The following table holds 12 crystals that contain mercury together with their maximum zone-centre phonon frequency without LO shift, Debye temperature and minimum optical phonon frequency, all calculated by me with Stillinger-Weber in LAMMPS 22 Jul 2025.

| crystal | structure | max. phonon at Γ, no LO shift (cm⁻¹) | elastic Debye temperature (K) | min. optical phonon at Γ (cm⁻¹) |
|---|---|---|---|---|
| Zn2Cd3HgS6 | P3m1 | 445.01 | 310.95 | 38.2 |
| Zn3Hg2Se3S2 | R3m | 426.65 | 238.42 | 35.7 |
| ZnHg2S3 | P3m1 | 445.69 | 236.93 | 47.8 |
| ZnHg4S5 | R3m | 441.89 | 222.64 | 32.6 |
| Zn5HgTe4Se2 | P3m1 | 307.49 | 219.75 | 27.8 |
| HgCdSe2 | Cm | 245.94 | 205.10 | 53.2 |
| Zn6HgTe7 | R3m | 276.89 | 192.15 | 21.1 |
| Cd3Hg3Te4S2 | Pm | 331.71 | 181.67 | 37.8 |
| Hg4TeS3 | P-4m2 | 343.74 | 174.28 | 43.4 |
| Hg4TeSe3 | Cm | 211.40 | 156.69 | 42.4 |
| ZnHg7Te5Se3 | R3m | 265.78 | 153.39 | 14.8 |
| Hg4Te2SeS | Pmm2 | 327.90 | 151.50 | 41.0 |

Crystals with a higher Debye temperature mostly have a higher maximum zone-centre phonon frequency without LO shift as well. Not every pair follows this. For HgCdSe2 the Debye temperature is 205.10 K and for Hg4Te2SeS it is 151.50 K, so HgCdSe2 has the higher Debye temperature, yet the maximum zone-centre phonon frequency without LO shift of HgCdSe2, 245.94 cm⁻¹, is lower than that of Hg4Te2SeS, 327.90 cm⁻¹. I find the highest Debye temperature for Zn2Cd3HgS6 (310.95 K) and the lowest for Hg4Te2SeS (151.50 K). Nearly the same Debye temperature does not mean the same maximum zone-centre phonon frequency without LO shift here: ZnHg4S5 has 222.64 K and 441.89 cm⁻¹, Zn5HgTe4Se2 has 219.75 K and 307.49 cm⁻¹. Split into two groups, the table gives a mean Debye temperature of 175.63 K for the 7 crystals that contain tellurium and 242.81 K for all others.